# Lattice parameter a and density for a set of crystals of the Cu3Au type

Here are the lattice parameter a and density I calculated for 12 crystals of the Cu3Au type, using SevenNet-0 as implemented in SevenNet 0.13.0. The column with the mean atomic mass needs no calculation, as it is fixed by the formula.

| crystal | a (Å) | density (g/cm³) | mean atomic mass (u) |
|---|---|---|---|
| SrCa3 | 5.65 | 1.91 | 51.96 |
| Mg3Pd | 4.19 | 4.04 | 44.83 |
| CaSn3 | 4.78 | 6.01 | 99.05 |
| ScGa3 | 4.12 | 6.04 | 63.53 |
| AlIn3 | 4.65 | 6.14 | 92.86 |
| AlCu3 | 3.68 | 7.25 | 54.41 |
| AgSn3 | 4.66 | 7.61 | 116.00 |
| NbAg3 | 4.17 | 9.51 | 104.13 |
| NiMo3 | 3.89 | 9.75 | 86.64 |
| Pd3Sn | 4.05 | 10.97 | 109.49 |
| ScIr3 | 3.95 | 16.74 | 155.40 |
| Pt3Sn | 4.06 | 17.42 | 175.99 |

The density and the lattice parameter a broadly run against each other here, so that a higher density usually comes with a smaller lattice parameter a. Not every pair fits, though. Pt3Sn has a density of 17.42 g/cm³ and AlCu3 one of 7.25 g/cm³, so Pt3Sn is the one with the higher density, and still its lattice parameter a of 4.06 Å is larger than the 3.68 Å of AlCu3. The largest lattice parameter a belongs to SrCa3 and the smallest lattice parameter a belongs to AlCu3, with values of 5.65 Å and 3.68 Å.